### Films that contain arsenic: electron affinity and surface energy

Table entries give the electron affinity and surface energy for 15 films that contain arsenic. These values come from PBE calculations carried out in GPAW.

| crystal | crystal structure | film | electron affinity (eV) | surface energy (J/m²) |
|---|---|---|---|---|
| NaAlAsI(110) | Fmmm | 14.7 Å | 3.7 | 0.22 |
| Tl2Ag2AsCl(100) | Pmn2_1 | 9.2 Å | 3.7 | 0.16 |
| Al2AsP(11-20) | R3m | 4.0 Å | 3.7 | 0.62 |
| Al4As3P(010) | Cm | 6.0 Å | 5.1 | 0.79 |
| InAs(10-10) | wurtzite | 7.6 Å | 4.1 | 0.38 |
| Al2GaAs2P(010) | Cm | 6.0 Å | 4.9 | 0.80 |
| MgSnAs2(110) | I-42d | 8.7 Å | 4.3 | 0.54 |
| BeGeAsP(11-20) | R3m | 7.6 Å | 4.8 | 0.75 |
| Al2GaSbAs2(010) | Cm | 4.2 Å | 3.6 | 0.47 |
| BAs(110) | zinc blende | 8.5 Å | 4.7 | 1.48 |
| AlGa2SbAs2(11-20) | P3m1 | 8.3 Å | 4.0 | 0.51 |
| GaAlAs2(11-20) | R3m | 10.2 Å | 4.3 | 0.64 |
| AlGa2As3(100) | I-4m2 | 8.1 Å | 4.0 | 0.61 |
| In3SbAsP(100) | Imm2 | 8.9 Å | 4.1 | 0.42 |
| AlGa4As5(010) | Cm | 8.2 Å | 4.0 | 0.58 |

The surface energy ranges from 0.16 J/m² for Tl2Ag2AsCl(100) to 1.48 J/m² for BAs(110). In general, the surface energy rises with the electron affinity, though not in every case. The tendency does not hold for InAs(10-10) and Al2AsP(11-20): InAs(10-10) has the larger electron affinity, 4.1 eV against 3.7 eV, but a lower surface energy, 0.38 J/m² against 0.62 J/m².